Comparison of crystals of space group R3 by density, band gap and mean nearest-neighbour distance

We calculated the density, band gap and mean nearest-neighbour distance of 12 crystals of space group R3 with PBE in Quantum ESPRESSO 7.5 and list the results below.

```
crystal     density (g/cm³)  band gap (eV)  mean nearest-neighbour distance (Å)
Hf3W3BiSb              15.2            0.0                                 2.74
WMo                    14.4            0.0                                 2.60
Ni3RuSi4                6.8            0.0                                 2.38
FeRuBi2O6               8.7            0.0                                 2.09
Sc2TiBiO6               5.8            0.2                                 2.06
ScAlInBiO6              5.9            3.1                                 2.05
Mn2BiSbO6               7.0            0.0                                 2.03
Na2TiWO6                5.3            2.3                                 1.97
TiAlRuBiO6              7.0            1.2                                 1.96
Si3C                    2.7            0.3                                 1.94
NbAgWO6                 6.6            2.0                                 1.93
Ag6WSiO8                6.4            0.7                                 1.90
```

The mean nearest-neighbour distance broadly decreases as the band gap increases across the table. The trend does not hold for ScAlInBiO6 relative to Si3C. The band gap is larger for ScAlInBiO6 (3.1 eV) than for Si3C (0.3 eV), while the mean nearest-neighbour distance is larger for ScAlInBiO6 (2.05 Å) than for Si3C (1.94 Å).